Here we collect the surface energy and minimum direct gap of 14 films that contain antimony. Every value was calculated with PBE, using Quantum ESPRESSO.

```json
[
  {"crystal": "AlSb(110)", "crystal structure": "zinc blende", "film": "4.4 Å", "surface energy (J/m²)": 0.450, "minimum direct gap (eV)": 1.572},
  {"crystal": "Al2Ga3Sb3As2(11-20)", "crystal structure": "R3m", "film": "4.3 Å", "surface energy (J/m²)": 0.394, "minimum direct gap (eV)": 1.471},
  {"crystal": "Sb4Te3S3(010)", "crystal structure": "C2/m", "film": "8.2 Å", "surface energy (J/m²)": 0.127, "minimum direct gap (eV)": 1.360},
  {"crystal": "Ga5SbAs2P2(11-20)", "crystal structure": "R3m", "film": "8.1 Å", "surface energy (J/m²)": 0.506, "minimum direct gap (eV)": 1.230},
  {"crystal": "NaSb(001)", "crystal structure": "P2_1/c", "film": "5.6 Å", "surface energy (J/m²)": 0.181, "minimum direct gap (eV)": 1.185},
  {"crystal": "CuSbS2(010)", "crystal structure": "Pnma", "film": "9.6 Å", "surface energy (J/m²)": 0.239, "minimum direct gap (eV)": 1.004},
  {"crystal": "BaCdSbF(100)", "crystal structure": "P4/nmm", "film": "9.3 Å", "surface energy (J/m²)": 0.458, "minimum direct gap (eV)": 0.795},
  {"crystal": "Ga5Sb4As(100)", "crystal structure": "Imm2", "film": "8.7 Å", "surface energy (J/m²)": 0.445, "minimum direct gap (eV)": 0.789},
  {"crystal": "InSb(10-10)", "crystal structure": "wurtzite", "film": "8.1 Å", "surface energy (J/m²)": 0.296, "minimum direct gap (eV)": 0.741},
  {"crystal": "Al2Ga3Sb5(100)", "crystal structure": "I-4m2", "film": "8.8 Å", "surface energy (J/m²)": 0.489, "minimum direct gap (eV)": 0.592},
  {"crystal": "In3Sb2As(100)", "crystal structure": "I-4m2", "film": "9.2 Å", "surface energy (J/m²)": 0.361, "minimum direct gap (eV)": 0.568},
  {"crystal": "In5Sb4As(100)", "crystal structure": "I-4m2", "film": "7.0 Å", "surface energy (J/m²)": 0.382, "minimum direct gap (eV)": 0.464},
  {"crystal": "GaSb(110)", "crystal structure": "zinc blende", "film": "17.6 Å", "surface energy (J/m²)": 0.447, "minimum direct gap (eV)": 0.376},
  {"crystal": "Ba2AgSb(110)", "crystal structure": "Heusler", "film": "8.9 Å", "surface energy (J/m²)": 0.423, "minimum direct gap (eV)": 0.235}
]
```

No crystal here goes above the surface energy of Ga5SbAs2P2(11-20), which is 0.506 J/m², or below that of Sb4Te3S3(010), which is 0.127 J/m². The surface energy does not follow the minimum direct gap in any obvious way across this set of crystals. The mean surface energy is 0.456 J/m² among the 5 crystals that contain gallium, compared with 0.324 J/m² among the rest.